Density of states near the Fermi level, distance to the site's neighbours and change in volume per atom of point defects in crystals that contain palladium

The values in the table were obtained from PBEsol calculations in VASP and cover the density of states near the Fermi level, distance to the site's neighbours and change in volume per atom of 17 point defects in crystals that contain palladium.

| crystal | crystal structure | defect | DOS within 0.4 eV of the Fermi level (states/eV per atom) | mean distance to neighbours (Å) | change in volume (%) |
|---|---|---|---|---|---|
| PdSb | NiAs type | Zn-doped, cell of 32 atoms | 0.5 | 2.7663 | 0.48 |
| PdPt2IrSi4 | Pm | 25% Ge | 0.2 | 2.6211 | 2.27 |
| MgAuPd6 | P4/mmm | Ni-doped, cell of 32 atoms | 0.9 | 2.7418 | −0.73 |
| PdTeSe | P3m1 | 11.1% I | 0.4 | 2.7003 | 0.84 |
| CuPd | CsCl type | Pt-doped, cell of 32 atoms | 1.1 | 2.6302 | 1.08 |
| SrPd3O4 | Pm-3n | P-doped, cell of 32 atoms | 0.3 | 2.1553 | 3.37 |
| HgPd | P4/mmm | Ga-doped, cell of 32 atoms | 0.3 | 2.8254 | −0.84 |
| VPd3 | I4/mmm | 20% W | 0.8 | 2.7167 | 0.89 |
| PdPb2 | I4/mcm | 12.5% Pt | 0.5 | 2.9467 | 0.11 |
| Ti3Pd5 | P4/mmm | Sc-doped, cell of 32 atoms | 0.8 | 2.9201 | 0.84 |
| SrPd2 | cubic Laves | Co-doped, cell of 24 atoms | 0.6 | 2.6372 | −1.26 |
| PdIrSi2 | Pmn2_1 | 12.5% Zn | 0.2 | 2.6355 | 0.13 |
| Pd4Se3S5 | R3 | 20% I | 0.6 | 2.6275 | 6.18 |
| Co5Pd | R32 | Ru-doped, cell of 24 atoms | 1.0 | 2.5429 | 1.38 |
| NaLiPd6 | C2/m | 8.33% Pt, +2% biaxial strain in the (001) plane | 1.0 | 2.7403 | 0.20 |
| MgPd5P | P4/mmm | Li-doped, cell of 28 atoms | 0.4 | 2.7722 | −0.61 |
| In3Au2Pd | Cmmm | Pt-doped, cell of 36 atoms | 0.4 | 2.8492 | 0.08 |

The distance to the site's neighbours and the change in volume per atom mostly ran in opposite directions: crystals with a larger distance to the site's neighbours generally showed a smaller change in volume per atom. The tendency did not hold for Sc-doped Ti3Pd5 and Co-doped SrPd2. Although the distance to the site's neighbours of Sc-doped Ti3Pd5 was larger (2.9201 Å, compared with 2.6372 Å), its change in volume per atom came out larger (0.84 %, compared with −1.26 %). Co-doped SrPd2 and Pd4Se3S5 with 20% I had nearly the same distance to the site's neighbours (2.6372 Å and 2.6275 Å) but a clearly different change in volume per atom: −1.26 % against 6.18 %.